Computed Young's modulus, elastic constant C11 and Poisson's ratio of crystals of two elements

Using SevenNet 0.13.0 with SevenNet-l3i5, we calculated the Young's modulus, elastic constant C11 and Poisson's ratio of 17 crystals of two elements, and the results are collected in the table.

| crystal | structure | Young's modulus (GPa) | C11 (GPa) | Poisson's ratio |
|---|---|---|---|---|
| ZnTe | P6_422 | 51.91 | 73.37 | 0.3245 |
| Th3Pb2 | P4/mbm | 57.94 | 98.30 | 0.3677 |
| Li11Co2 | I-43m | 35.61 | 45.02 | 0.2469 |
| BeSe | zinc blende | 108.05 | 117.64 | 0.2733 |
| GaNi3 | Cu3Au type | 180.97 | 240.96 | 0.3392 |
| SiGe | zinc blende | 102.38 | 122.70 | 0.2844 |
| NiMo | P4/mmm | 160.65 | 344.97 | 0.4046 |
| Nb2W3 | R-3m | 158.05 | 317.81 | 0.3935 |
| ZrSi | rock salt | 108.28 | 290.51 | 0.3634 |
| TiN | WC type | 384.72 | 492.92 | 0.2550 |
| GaAs | zinc blende | 75.55 | 88.62 | 0.2919 |
| Ga2Au | antifluorite | 11.88 | 75.89 | 0.4713 |
| Mn4N | Pm-3m | 225.58 | 401.99 | 0.2871 |
| ZrAl3 | Cu3Au type | 74.81 | 137.73 | 0.3777 |
| Al5Ni | P4/mmm | 77.52 | 162.89 | 0.3773 |
| Ni3Si | Cu3Au type | 210.87 | 279.87 | 0.3322 |
| VZn3 | Cu3Au type | 118.92 | 158.76 | 0.3489 |

Elastic constant C11 and Young's modulus tend to rise together here: where the elastic constant C11 is higher, the Young's modulus is usually higher too. NiMo and Ni3Si run against this tendency: NiMo has the higher elastic constant C11 of the two (344.97 GPa against 279.87 GPa), yet its Young's modulus is lower (160.65 GPa against 210.87 GPa). The comparison of Nb2W3 with GaNi3 runs against the tendency too: elastic constant C11 is 317.81 GPa for Nb2W3 and 240.96 GPa for GaNi3, so Nb2W3 has the higher elastic constant C11, but Young's modulus is 158.05 GPa for Nb2W3 and 180.97 GPa for GaNi3, which makes it lower for Nb2W3.